Crystals of three elements: formation energy and density of states near the Fermi level

The table gives calculated values of the formation energy and density of states near the Fermi level for 8 crystals of three elements. The calculations were done in GPAW with PBE+D3(BJ). Unlike the other columns, the mean atomic mass was not calculated in the runs but simply worked out from the formula.

```
crystal    structure  formation energy (eV/atom)  DOS within 0.2 eV of the Fermi level (states/eV per atom)  mean atomic mass (u)
Ta2SnSe6        C2/m                       -0.61                                                      0.333                106.05
Zr3Te4Se2       P3m1                       -1.04                                                      0.286                104.67
TaInSe4        P-6m2                       -0.41                                                      0.789                101.94
Sn2TeSe3        P3m1                       -0.15                                                      0.513                100.32
VMoSe4         P-6m2                       -0.69                                                      0.248                 77.13
SnSeS         P6_3mc                       -0.45                                                      0.383                 76.58
Ni2TeS           R3m                       -0.24                                                      0.584                 69.26
YCBr            C2/m                       -1.28                                                      0.275                 60.27
```

Looking at the density of states near the Fermi level, the two ends of the range are TaInSe4 with 0.789 states/eV per atom and VMoSe4 with 0.248 states/eV per atom. As a rough trend, the formation energy is higher for crystals whose density of states near the Fermi level is higher. TaInSe4 and Sn2TeSe3 go against this tendency. TaInSe4 has the higher density of states near the Fermi level of the two (0.789 states/eV per atom against 0.513 states/eV per atom), but its formation energy (-0.41 eV/atom) is lower than that of Sn2TeSe3 (-0.15 eV/atom).